Elastic constant C11 and Young's modulus for a set of crystals of space group P-4m2

The table below lists the elastic constant C11 and Young's modulus of 16 crystals of space group P-4m2, all calculated with PET-OMat-S in UPET.

| crystal | C11 (GPa) | Young's modulus (GPa) |
|---|---|---|
| GeC3 | 535 | 487.05 |
| FeNi3PtRu3 | 313 | 283.38 |
| AlPtW6 | 480 | 269.37 |
| B2SbAs | 238 | 216.69 |
| V3Fe3Co2 | 316 | 211.22 |
| Mn3Fe3Pt2 | 174 | 181.10 |
| MnAl2ReGe2 | 192 | 145.55 |
| Ga2AsN | 198 | 139.36 |
| Y3V3Tl2C2 | 171 | 132.81 |
| Si11Sn | 161 | 131.77 |
| Ge3C | 140 | 124.80 |
| Cu7Ag2Pd3 | 167 | 121.26 |
| Mg2ZnAs2 | 122 | 86.31 |
| TiAl2GaAs4 | 103 | 59.88 |
| Hg2TeS | 67 | 35.74 |
| Ca2Sn2Pb3Sb | 52 | 35.35 |

- The Young's modulus ranges from 35.35 GPa for Ca2Sn2Pb3Sb up to 487.05 GPa for GeC3.
- Broadly speaking, where the elastic constant C11 is higher, the Young's modulus is higher as well.
- Not every pair follows this. The Young's modulus of Ga2AsN (139.36 GPa) is lower than that of Mn3Fe3Pt2 (181.10 GPa), even though Ga2AsN has a higher elastic constant C11, 198 GPa against 174 GPa.
- Among the crystals in the table, 3 contain germanium. Their mean Young's modulus is 252.47 GPa, whereas the mean for the others is 146.48 GPa.